# Point defects in crystals that contain oxygen and their maximum atomic spin moment and gap between filled and empty levels

Listed here are 20 point defects in crystals that contain oxygen with their maximum atomic spin moment and gap between filled and empty levels. The values come from calculations with PBEsol, run in CP2K 2026.2. Structural relaxation preceded these calculations and was done with r2SCAN.

| crystal | crystal structure | defect | max. spin moment of an atom (μB) | gap between filled and empty levels (eV) |
|---|---|---|---|---|
| LuAlO3 | R3c | 12.5% Cd | 0.11 | 0.000 |
| WMoO6 | P4mm | O vacancy (next to 1 W), cell of 31 atoms | 0.00 | 0.000 |
| ZrHf2TiO8 | P-42m | Hf vacancy, cell of 23 atoms | 0.62 | 0.000 |
| In2Ge2O7 | Fd-3m | Ga-doped, cell of 44 atoms | 0.07 | 0.000 |
| LaNbO4 | I4_1/a | 25% Hf | 0.14 | 0.000 |
| HfSn3O8 | Cmmm | Sn vacancy (site 2 of 2), cell of 23 atoms | 0.00 | 0.000 |
| K3TaO8 | I-42m | K vacancy (4-fold site), cell of 23 atoms | 0.12 | 0.000 |
| Hf3SiO8 | Immm | Sb-doped, cell of 48 atoms | 0.49 | 0.032 |
| MgSiO3 | Cmcm | B-doped, cell of 60 atoms | 0.52 | 0.107 |
| ZnMoO4 | – | B-doped, sheet, cell of 36 atoms | 0.63 | 0.121 |
| HfO2 | Pca2_1 | H-doped, cell of 24 atoms | 0.32 | 0.141 |
| LiIO3 | P6_3 | Co-doped, cell of 30 atoms | 2.05 | 0.176 |
| HfTiO4 | Pc | H interstitial, cell of 25 atoms | 0.52 | 0.255 |
| CrPb2O5 | C2/m | H interstitial, cell of 33 atoms | 0.88 | 0.290 |
| Ba2ZnGe2O7 | P-42_1m | Sb-doped, cell of 24 atoms | 0.45 | 0.393 |
| Ba2ZrO4 | I4/mmm | V-doped, cell of 35 atoms | 1.02 | 0.460 |
| BaSrO2 | P-6m2 | N-doped, cell of 36 atoms | 0.85 | 0.484 |
| Ga2O3 | R-3c | 4.17% N | 0.81 | 0.665 |
| Na2SiO3 | Cmc2_1 | Si vacancy, cell of 35 atoms | 0.95 | 0.757 |
| Zr3HfO8 | Pmm2 | 6.25% N | 0.84 | 1.212 |

Close in maximum atomic spin moment at 0.85 μB and 0.84 μB, N-doped BaSrO2 and Zr3HfO8 with 6.25% N stand well apart in gap between filled and empty levels, at 0.484 eV and 1.212 eV. In most cases, a crystal whose maximum atomic spin moment is larger also has a larger gap between filled and empty levels.

Co-doped LiIO3 runs against this tendency: its maximum atomic spin moment of 2.05 μB is larger than that of Ga2O3 with 4.17% N (0.81 μB), yet its gap between filled and empty levels, 0.176 eV, is smaller than the 0.665 eV of Ga2O3 with 4.17% N. Averaged over the 3 crystals that contain zirconium, the gap between filled and empty levels is 0.557 eV, against 0.201 eV for the rest.